Crystals of two elements: maximum zone-centre phonon frequency without LO shift and mean nearest-neighbour distance

For 10 crystals of two elements we calculated maximum zone-centre phonon frequency without LO shift and mean nearest-neighbour distance with PBE+D3(BJ), using GPAW 26.7.0, and collected the results in the table.

| crystal | max. phonon at Γ, no LO shift (cm⁻¹) | mean nearest-neighbour distance (Å) |
|---|---|---|
| ZnO (P4/nmm) | 563.4 | 2.0097 |
| SiS2 (P2_1/c) | 590.9 | 2.1415 |
| GaS (P-6m2) | 368.5 | 2.3556 |
| NbS2 (P6_3/mmc) | 399.0 | 2.4646 |
| MoSe2 (R3m) | 346.8 | 2.5257 |
| NiBr2 (R-3m) | 205.3 | 2.5305 |
| Li3In (Fm-3m) | 379.8 | 2.8007 |
| SbSe3 (P4/mmm) | 123.3 | 2.8263 |
| AgI (P4/nmm) | 123.8 | 2.8929 |
| LiI (rock salt) | 167.2 | 2.9323 |

Crystals with a larger mean nearest-neighbour distance mostly have a lower maximum zone-centre phonon frequency without LO shift. The tendency does not hold for Li3In and MoSe2. The mean nearest-neighbour distance of Li3In is larger, at 2.8007 Å against 2.5257 Å, but its maximum zone-centre phonon frequency without LO shift is higher: 379.8 cm⁻¹ against 346.8 cm⁻¹. A close match in mean nearest-neighbour distance does not mean a close maximum zone-centre phonon frequency without LO shift: Li3In (2.8007 Å, 379.8 cm⁻¹) and SbSe3 (2.8263 Å, 123.3 cm⁻¹) show this.